Results for crystals that contain oxygen: median optical transition energy and bulk modulus

Below are 13 crystals that contain oxygen with their median optical transition energy and bulk modulus. All values were calculated with PBEsol using GPAW.

<table>
<tr><th>crystal</th><th>median optical transition energy (eV)</th><th>bulk modulus (GPa)</th></tr>
<tr><td>ZrGeO3 (cubic perovskite)</td><td>4.4</td><td>171</td></tr>
<tr><td>GeSnO3 (cubic perovskite)</td><td>4.5</td><td>171</td></tr>
<tr><td>PbTiO3 (cubic perovskite)</td><td>5.1</td><td>191</td></tr>
<tr><td>TiO2 (I4_1/amd)</td><td>5.4</td><td>192</td></tr>
<tr><td>Ti2SnPbO6 (I4mm)</td><td>5.8</td><td>73</td></tr>
<tr><td>GeSiO3 (cubic perovskite)</td><td>5.8</td><td>240</td></tr>
<tr><td>SrTiO3 (cubic perovskite)</td><td>5.9</td><td>186</td></tr>
<tr><td>Ta2O5 (C2/m)</td><td>7.2</td><td>67</td></tr>
<tr><td>LaYAl2O6 (P4/mmm)</td><td>8.5</td><td>212</td></tr>
<tr><td>SrGeO3 (cubic perovskite)</td><td>8.6</td><td>189</td></tr>
<tr><td>MgO (rock salt)</td><td>11.1</td><td>159</td></tr>
<tr><td>SrSiO3 (cubic perovskite)</td><td>11.4</td><td>225</td></tr>
<tr><td>SiO2 (P3_221)</td><td>12.7</td><td>33</td></tr>
</table>

Among these, SiO2 has the highest median optical transition energy (12.7 eV) and ZrGeO3 has the lowest median optical transition energy (4.4 eV). The bulk modulus doesn't follow the median optical transition energy in any obvious pattern across this table. Although the median optical transition energy of Ti2SnPbO6 (5.8 eV) is close to that of SrTiO3 (5.9 eV), the bulk modulus is quite different: 73 GPa for Ti2SnPbO6 and 186 GPa for SrTiO3. The 3 crystals that contain silicon have a mean median optical transition energy of 10.0 eV, the others one of 6.7 eV.